Calculated band gap, effective electron mass and effective hole mass of crystals of two elements

We calculated the band gap, effective electron mass and effective hole mass of 10 crystals of two elements with WC, using GPAW. The results are collected in the table. The calculations used structures that had first been relaxed with PBEsol. Unlike the other columns, the mean atomic mass is taken from the formula, not from the calculations.

| crystal | structure | band gap (eV) | electron mass (mₑ) | hole mass (mₑ) | mean atomic mass (u) |
|---|---|---|---|---|---|
| NaN3 | R-3m | 4.020 | 1.5 | 2.26 | 16 |
| Na2O | Pn-3m | 0.693 | 0.2 | 0.85 | 21 |
| WS3 | P4/ncc | 0.923 | 0.4 | 1.55 | 70 |
| SrTe | rock salt | 1.621 | 0.4 | 0.33 | 108 |
| Li2O | Pn-3m | 2.650 | 0.5 | 2.04 | 10 |
| BeO | wurtzite | 7.451 | 0.5 | 0.90 | 13 |
| In2Te5 | I4/m | 0.745 | 0.3 | 0.29 | 124 |
| ZnS | P6_3mc | 2.076 | 0.2 | 0.39 | 49 |
| CsO | Immm | 1.813 | 0.6 | 1.51 | 74 |
| AlN | wurtzite | 4.129 | 0.3 | 0.68 | 20 |

The largest effective hole mass in the table belongs to NaN3, at 2.26 mₑ. The smallest belongs to In2Te5, at 0.29 mₑ. On the whole, a larger effective hole mass goes together with a larger effective electron mass in this table.

The tendency does not hold for Na2O and SrTe. With 0.85 mₑ against 0.33 mₑ, Na2O has the larger effective hole mass, but with 0.2 mₑ against 0.4 mₑ, its effective electron mass is smaller. WS3 and BeO form a further exception. Of the two, WS3 has the larger effective hole mass, 1.55 mₑ versus 0.90 mₑ for BeO. Its effective electron mass, however, is smaller: 0.4 mₑ for WS3 and 0.5 mₑ for BeO.